# Point defects in crystals that contain gallium: gap between filled and empty levels, defect formation energy and maximum shift of a host atom

This table holds gap between filled and empty levels, defect formation energy and maximum shift of a host atom of 13 point defects in crystals that contain gallium. Each value is an r2SCAN result from VASP.

```
crystal       crystal structure                                             defect  gap between filled and empty levels (eV)  defect formation energy (eV)  max. shift of a host atom (Å)
AlGaBAs3                   P3m1                Al-on-Ga antisite, cell of 24 atoms                                     0.581                          -0.3                          0.004
Al5GaP6                    P31m  Ga-on-Al antisite (site 1 of 2), cell of 36 atoms                                     2.036                           0.5                          0.005
AlGaIn2As4                  R3m                Ga-on-Al antisite, cell of 32 atoms                                     0.355                           0.4                          0.008
Ga2InAs3                   Pmm2                Ga-on-In antisite, cell of 24 atoms                                     0.407                          -0.2                          0.135
AlGaIn2AsP3                Amm2                Al-on-In antisite, cell of 32 atoms                                     1.210                          -0.7                          0.147
GaInAs2                     R3m                As-on-Ga antisite, cell of 28 atoms                                     0.666                           2.0                          0.178
Ga5InN6                      Cm         Ga vacancy (site 2 of 5), cell of 23 atoms                                     0.085                           7.4                          0.197
AlGa5As6                   P3m1  As-on-Ga antisite (site 5 of 5), cell of 36 atoms                                     0.489                           2.3                          0.202
Al4GaAsP4                    Cm                  Ga interstitial, cell of 31 atoms                                     0.000                           3.9                          0.240
ScAl2GaO6                    R3         Al vacancy (site 1 of 2), cell of 39 atoms                                     0.129                          12.9                          0.263
AlGaIn2SbAs3                 Pm                In-on-Sb antisite, cell of 32 atoms                                     0.000                           1.3                          0.437
Ga6SbAs5                     Cm         As vacancy (site 1 of 5), cell of 23 atoms                                     0.000                           3.1                          0.523
Al5Ga3As8                    Cm         As vacancy (site 6 of 6), cell of 31 atoms                                     0.000                           4.3                          0.524
```

Mean gap between filled and empty levels: 1.082 eV for the 3 crystals that contain phosphorus, 0.271 eV for the others. Crystals with a larger maximum shift of a host atom mostly have a smaller gap between filled and empty levels.

The tendency does not always hold. For the As-on-Ga antisite in GaInAs2, the maximum shift of a host atom is larger than for the Ga-on-Al antisite in AlGaIn2As4 (0.178 Å against 0.008 Å), and still its gap between filled and empty levels is larger (0.666 eV against 0.355 eV). The same break shows for the Al-on-In antisite in AlGaIn2AsP3 against the Al-on-Ga antisite in AlGaBAs3. With the larger maximum shift of a host atom, 0.147 Å against 0.004 Å, the Al-on-In antisite in AlGaIn2AsP3 still has a gap between filled and empty levels that is larger, 1.210 eV against 0.581 eV. The defects are neutral. Their energies refer to atoms exchanged with the pure elements.